We calculated the effective electron mass and band gap of 7 crystals that contain silicon with PBE+D3, using Quantum ESPRESSO, and collected the results in the table below. We took structures that had already been relaxed with PBEsol. We list the mean atomic mass for reference. It is taken from the formula rather than computed. Measured band gaps are usually larger than those calculated with PBE+D3.

```
crystal	structure	electron mass (mₑ)	band gap (eV)	mean atomic mass (u)
SiSn5C6	P31m	0.17	1.542	57.81
SiC	R3m	0.36	1.966	20.05
Si2SnC3	Cmc2_1	0.34	2.486	35.15
Zn2SiGeN4	Pc	0.26	2.737	35.94
Si3N4	P6_3/m	0.50	4.320	20.04
Mg2SiO4	spinel	0.39	5.075	20.10
Si2CO6	C222	0.55	6.064	18.24
```

For the band gap, the range runs from 1.542 eV for SiSn5C6 up to 6.064 eV for Si2CO6. Broadly speaking, the crystals whose effective electron mass is larger are also the ones whose band gap is larger. For SiC against Zn2SiGeN4 it works the other way: the larger effective electron mass belongs to SiC (0.36 mₑ against 0.26 mₑ), but the band gap of SiC is smaller (1.966 eV against 2.737 eV).